Overview of maximum shift of a host atom, density of states near the Fermi level, defect formation energy and outward shift of the neighbours in point defects in crystals that contain carbon

Below are the maximum shift of a host atom, density of states near the Fermi level, defect formation energy and outward shift of the neighbours of 9 point defects in crystals that contain carbon. All values were calculated with PBEsol using the unnamed code.

```
crystal     crystal structure                                             defect  max. shift of a host atom (Å)  DOS within 0.4 eV of the Fermi level (states/eV per atom)  defect formation energy (eV)  mean outward shift of neighbours (Å)
Zr3HfCN3                 Pmmm  Hf-on-Zr antisite (site 1 of 2), cell of 32 atoms                            0.0                                                        0.3                        -0.021                                 -0.02
Hf4TiC2N3                 R3m  Ti-on-Hf antisite (site 3 of 4), cell of 30 atoms                            0.1                                                        0.3                         0.283                                 -0.04
HfTaNbC3                 Imm2                Nb-on-Hf antisite, cell of 30 atoms                            0.0                                                        0.3                         0.855                                 -0.02
Ti3MoSi2C6                 C2          C vacancy (site 1 of 3), cell of 35 atoms                            0.2                                                        0.5                         1.033                                 -0.09
Zr8C3N5                    Cm    C-on-N antisite (site 5 of 5), cell of 32 atoms                            0.0                                                        0.3                         2.088                                  0.00
Ti4HgPbC2               P-6m2                        C vacancy, cell of 31 atoms                            0.1                                                        0.6                         3.187                                  0.07
Nb3AlC2              P6_3/mmc         Nb vacancy (3-fold site), cell of 47 atoms                            0.1                                                        0.3                         4.072                                 -0.01
Nb2AlC               P6_3/mmc                       Nb vacancy, cell of 31 atoms                            0.1                                                        0.4                         4.317                                 -0.01
TiNbC                    P3m1                       Nb vacancy, cell of 26 atoms                            0.1                                                        0.8                         4.805                                  0.05
```

With 0.07 Å, the C vacancy in Ti4HgPbC2 has the largest outward shift of the neighbours listed, while the C vacancy in Ti3MoSi2C6 has the smallest at -0.09 Å. Where the outward shift of the neighbours is larger, the defect formation energy tends to be higher too.

The Hf-on-Zr antisite in Zr3HfCN3 and the C vacancy in Ti3MoSi2C6 go against this tendency. The outward shift of the neighbours of the Hf-on-Zr antisite in Zr3HfCN3 is larger (-0.02 Å against -0.09 Å), but its defect formation energy is lower (-0.021 eV against 1.033 eV). The C vacancy in Ti4HgPbC2 and the Nb vacancy in Nb2AlC also run against the trend. With 0.07 Å against -0.01 Å, the C vacancy in Ti4HgPbC2 has the larger outward shift of the neighbours, but its defect formation energy of 3.187 eV is lower than the 4.317 eV found for the Nb vacancy in Nb2AlC.